For 12 crystals of space group R-3, the static permittivity, volume per atom and maximum zone-centre phonon frequency without LO shift given below were obtained from PBEsol calculations performed with Quantum ESPRESSO.

```
crystal	static relative permittivity	volume per atom (Å³)	max. phonon at Γ, no LO shift (cm⁻¹)
TiGeO3	27.8	14.031	678.4
Ba2LaSbO6	23.5	15.997	700.2
SiGe3O8	19.2	8.363	737.4
Li8PbO6	12.7	9.186	609.7
AlCoO3	12.2	8.517	721.5
Li8SnO6	11.4	8.721	631.7
SrSnO3	11.0	14.637	595.6
Li8PtO6	10.5	8.374	654.3
CaMgC2O6	7.9	10.626	1442.2
LiBiF6	6.3	13.829	538.3
LiPF6	5.7	11.145	801.4
RbAsF6	5.6	15.724	663.5
```

Of all entries, TiGeO3 shows the highest static permittivity, 27.8, and RbAsF6 the lowest, 5.6. No clear relation between the volume per atom and the static permittivity is apparent in these data.